### Volume per atom, formation energy and density in a set of crystals that contain selenium

Using UPET with PET-OMat-S+D3(BJ), we calculated the volume per atom, formation energy and density for 7 crystals that contain selenium. The table shows what came out. The mean atomic mass in the table is not a result of the calculations. It follows directly from the formula.

```
crystal      structure  volume per atom (Å³)  formation energy (eV/atom)  density (g/cm³)  mean atomic mass (u)
InSb3Te3Se3        R3m                  28.6                     -0.2286            6.386                   110
WMo2Te3Se3          Cm                  21.8                     -0.4042            8.409                   111
Bi3SbTe3Se3        R3m                  30.5                     -0.2820            7.442                   137
Cd5SnSeS5           Cm                  25.9                     -0.5946            4.917                    77
Hg3Te2Se         I-4m2                  33.3                     -0.1029            7.789                   156
Hg2TeSe          P-4m2                  32.3                     -0.1133            7.809                   152
CaSc2Te2Se2       P2/m                  27.5                     -1.5647            4.687                    78
```

The largest volume per atom belongs to Hg3Te2Se (33.3 Å³). The smallest volume per atom belongs to WMo2Te3Se3 (21.8 Å³). Crystals with a larger volume per atom mostly have a higher formation energy as well. The tendency does not hold everywhere. Compare CaSc2Te2Se2 and WMo2Te3Se3: the volume per atom is 27.5 Å³ for CaSc2Te2Se2 and 21.8 Å³ for WMo2Te3Se3, while the formation energy is -1.5647 eV/atom for CaSc2Te2Se2 and -0.4042 eV/atom for WMo2Te3Se3, so the formation energy of CaSc2Te2Se2 is lower.